Calculated formation energy, mean nearest-neighbour distance, minimum optical phonon frequency and maximum zone-centre phonon frequency without LO shift for crystals that contain lithium

Below are formation energy, mean nearest-neighbour distance, minimum optical phonon frequency and maximum zone-centre phonon frequency without LO shift of 14 crystals that contain lithium. All values were calculated in UPET with PET-OMat-S.

| crystal | formation energy (eV/atom) | mean nearest-neighbour distance (Å) | min. optical phonon at Γ (cm⁻¹) | max. phonon at Γ, no LO shift (cm⁻¹) |
|---|---|---|---|---|
| NaLiTe2 (P6_3/mmc) | -0.685 | 2.9841 | -30 | 180.41 |
| NaLiAg2Te2 (P-3m1) | -0.548 | 2.9485 | 27 | 227.79 |
| Li2TiPbSe4 (Pmm2) | -0.931 | 2.6430 | -170 | 307.37 |
| Cs2KLiCl4 (P4mm) | -2.030 | 2.8813 | 23 | 328.92 |
| Li2FeTe2 (P-4m2) | -0.496 | 2.7298 | 68 | 340.39 |
| Li3Ag (Fm-3m) | -0.165 | 2.7934 | 162 | 352.83 |
| LiPd (WC type) | -0.442 | 2.6384 | 176 | 380.40 |
| Li5ZrP3 (C2/c) | -0.825 | 2.5356 | 114 | 442.61 |
| Li5HfP3 (C2/c) | -0.823 | 2.5247 | 88 | 443.37 |
| LiCuPbN2 (P-4m2) | 0.540 | 2.2146 | -36 | 446.89 |
| Li3Cu3AsP (P3m1) | -0.363 | 2.4308 | 20 | 473.41 |
| LiInB2C2 (P-3m1) | 0.009 | 1.9416 | -72 | 943.60 |
| LiTiPbH6 (F-43m) | 0.082 | 1.9310 | -273 | 1562.09 |
| CaLiTiH6 (F-43m) | -0.197 | 1.9414 | -423 | 1615.67 |

At 0.540 eV/atom, the formation energy of LiCuPbN2 is the highest formation energy in the table. At -2.030 eV/atom, that of Cs2KLiCl4 is the lowest formation energy. A higher maximum zone-centre phonon frequency without LO shift tends to go with a higher formation energy, with some exceptions. Compared with LiCuPbN2, CaLiTiH6 has the higher maximum zone-centre phonon frequency without LO shift (1615.67 cm⁻¹ against 446.89 cm⁻¹), yet its formation energy of -0.197 eV/atom is lower than the 0.540 eV/atom of LiCuPbN2. Cs2KLiCl4 and NaLiTe2 also depart from the tendency: the maximum zone-centre phonon frequency without LO shift of Cs2KLiCl4 is higher (328.92 cm⁻¹ against 180.41 cm⁻¹), but its formation energy is lower (-2.030 eV/atom against -0.685 eV/atom). Li5HfP3 and LiCuPbN2 have nearly the same maximum zone-centre phonon frequency without LO shift (443.37 cm⁻¹ and 446.89 cm⁻¹) but a clearly different formation energy (-0.823 eV/atom and 0.540 eV/atom). A negative phonon frequency in the table marks an imaginary mode, which means that the structure is not stable as given.